# Films that contain iron compared by work function, density of states near the Fermi level and net spin moment per atom

The 12 films that contain iron in the table below are compared by their work function, density of states near the Fermi level and net spin moment per atom. Every entry is a calculated value, obtained with BLYP as implemented in SIESTA 5.4.2. The atomic positions and cell shapes come from a prior relaxation at the PBEsol level.

```
crystal         crystal structure                    film  work function (eV)  DOS within 0.2 eV of the Fermi level (states/eV per atom)  net moment per atom (μB)
TiFeSb(110)          half-Heusler                   8.3 Å                3.45                                                       0.75                       0.3
FeCo2NiB2(110)               Fmm2                   5.4 Å                4.13                                                       0.79                       0.8
FeCoSi(110)                     –  8 Å, Fe at the surface                4.08                                                       0.88                       1.0
V2MnFe(110)                P4/mmm                   8.0 Å                3.93                                                       0.88                       0.1
Fe3Si(110)                  Fm-3m                   7.8 Å                4.19                                                       0.88                       1.5
FeNi2Pt(110)                 Imma                   6.3 Å                4.72                                                       0.93                       1.2
FePd(110)                  P4/mmm                   3.8 Å                4.11                                                       0.98                       1.7
FeCoPt2(110)                 Pmmm                   4.3 Å                4.66                                                       1.06                       1.5
AlFe2Co(110)               P4/mmm                   5.8 Å                4.04                                                       1.06                       1.5
FeNiPd(010)                  Imm2                   5.3 Å                4.01                                                       1.16                       1.4
FeCoNi(100)                  I4mm                   3.7 Å                3.71                                                       1.19                       1.7
MnFe6(100)                   C2/m                   4.4 Å                3.61                                                       1.29                       2.4
```

Broadly speaking, net spin moment per atom and density of states near the Fermi level increase together in this table. One departure from the rule concerns FePd(110) and FeNiPd(010). Although FePd(110) has the larger net spin moment per atom (1.7 μB, compared with 1.4 μB), its density of states near the Fermi level of 0.98 states/eV per atom is lower than the 1.16 states/eV per atom of FeNiPd(010). A further departure from the trend concerns FeCo2NiB2(110) and V2MnFe(110). Although the net spin moment per atom of FeCo2NiB2(110) is larger, at 0.8 μB compared with 0.1 μB, its density of states near the Fermi level is lower, with 0.79 states/eV per atom against 0.88 states/eV per atom for V2MnFe(110). The spread in net spin moment per atom is bounded by V2MnFe(110), at 0.1 μB, and MnFe6(100), at 2.4 μB.